The table lists minimum direct gap and ionisation energy for 7 films that contain oxygen. All values were calculated with PBE+rVV10L in VASP. Structures were taken from an earlier relaxation with PBEsol.

| crystal | crystal structure | film | minimum direct gap (eV) | ionisation energy (eV) |
|---|---|---|---|---|
| SrMg4PbC2O2(11-20) | – | 8 Å, Pb at the surface | 0.528 | 3.93 |
| Cu2O(111) | Pn-3m | 9.8 Å | 0.538 | 4.86 |
| CoSbO4(110) | Imma | 6.3 Å | 0.580 | 5.75 |
| ZnO(10-10) | wurtzite | 5.6 Å | 1.266 | 5.82 |
| Li2O(111) | – | 13 Å, Li at the surface | 2.866 | 3.97 |
| SiO2(001) | P4_32_12 | 8.8 Å | 3.560 | 8.09 |
| MgGeO3(0001) | R-3 | 9.2 Å | 3.875 | 5.85 |

A higher ionisation energy tends to go with a larger minimum direct gap. This is a tendency, not a strict rule. The tendency does not hold for CoSbO4(110) and Li2O(111). Here CoSbO4(110) has the higher ionisation energy, 5.75 eV against 3.97 eV, but a smaller minimum direct gap, 0.580 eV against 2.866 eV. The largest minimum direct gap is found for MgGeO3(0001), with 3.875 eV. The smallest is found for SrMg4PbC2O2(11-20), with 0.528 eV. With 3.93 eV and 3.97 eV, the ionisation energies of SrMg4PbC2O2(11-20) and Li2O(111) nearly match. Their minimum direct gaps, 0.528 eV and 2.866 eV, do not.